### Memo on elastic constant C33 and volume per atom of crystals of space group P4/mmm

This memo covers 11 crystals of space group P4/mmm. For each one the table gives the elastic constant C33 and volume per atom, calculated with PBEsol in the unnamed plane-wave code.

| crystal | C33 (GPa) | volume per atom (Å³) |
|---|---|---|
| Al5RuW2 | 276.3 | 14.704 |
| Ti5Ru3 | 311.9 | 14.592 |
| FeSi2 | 484.8 | 12.193 |
| BaCaSn2O6 | 302.5 | 13.479 |
| In4CoPd | 140.8 | 20.170 |
| ZnNiPd2 | 232.7 | 13.076 |
| Mg2TaPt3 | 214.1 | 15.560 |
| Ti5Ru4W | 403.1 | 14.421 |
| BaSrBiCl | 80.7 | 36.603 |
| Ru3WSi2 | 479.8 | 12.990 |
| Cs2PtI4 | 14.8 | 48.589 |

In general, a larger volume per atom goes with a lower elastic constant C33 in this set, with some exceptions. I find that Ti5Ru3 and ZnNiPd2 break the tendency. Ti5Ru3 has the larger volume per atom (14.592 Å³ to 13.076 Å³), while its elastic constant C33, 311.9 GPa, is higher than that of ZnNiPd2, 232.7 GPa. Of all entries, FeSi2 shows the highest elastic constant C33 (484.8 GPa), while Cs2PtI4 shows the lowest elastic constant C33 (14.8 GPa).